## Data for crystals of space group P-4m2: lattice parameter a, basal-plane lattice thermal conductivity at 300 K and minimum direct gap

The table below lists the lattice parameter a, basal-plane lattice thermal conductivity at 300 K and minimum direct gap of 13 crystals of space group P-4m2, as I calculated them with r2SCAN in VASP.

```
crystal     a (Å)  basal-plane lattice thermal conductivity at 300 K (W/(m K))  minimum direct gap (eV)
ScAl5N6     3.143                                                       139.20                      3.2
ScGa5N6     3.230                                                        98.56                      2.3
ScAl2Ga3N6  3.199                                                        84.81                      2.9
Al5GaP6     3.868                                                        60.78                      1.9
Al5GaAs6    4.014                                                        56.19                      1.8
Al5GaSb6    4.370                                                        44.90                      1.3
MgZn3O4     3.232                                                        35.74                      1.7
Mg2SeS      4.099                                                        22.36                      3.5
AlGaIn2As4  4.159                                                        22.20                      0.7
MgCd3O4     3.478                                                        15.18                      0.6
CdZnS2      3.959                                                        14.16                      1.9
MgZnTe2     4.432                                                        13.24                      2.1
Cd2TeS      4.415                                                         5.29                      0.9
```

In most pairs of crystals, the one with the higher basal-plane lattice thermal conductivity at 300 K has the smaller lattice parameter a. I note Al5GaSb6 and MgCd3O4 as one departure from the rule. The basal-plane lattice thermal conductivity at 300 K of Al5GaSb6 (44.90 W/(m K)) is higher than that of MgCd3O4 (15.18 W/(m K)), and still its lattice parameter a, 4.370 Å, is larger than 3.478 Å.

The tendency likewise fails for Al5GaP6 and MgZn3O4. With 60.78 W/(m K), Al5GaP6 has the higher basal-plane lattice thermal conductivity at 300 K of the two (MgZn3O4: 35.74 W/(m K)), and still its lattice parameter a of 3.868 Å is larger than the 3.232 Å of MgZn3O4. The basal-plane lattice thermal conductivity at 300 K drops steadily as the changing element moves down its group (Al5GaP6 60.78 W/(m K), Al5GaAs6 56.19 W/(m K), Al5GaSb6 44.90 W/(m K)).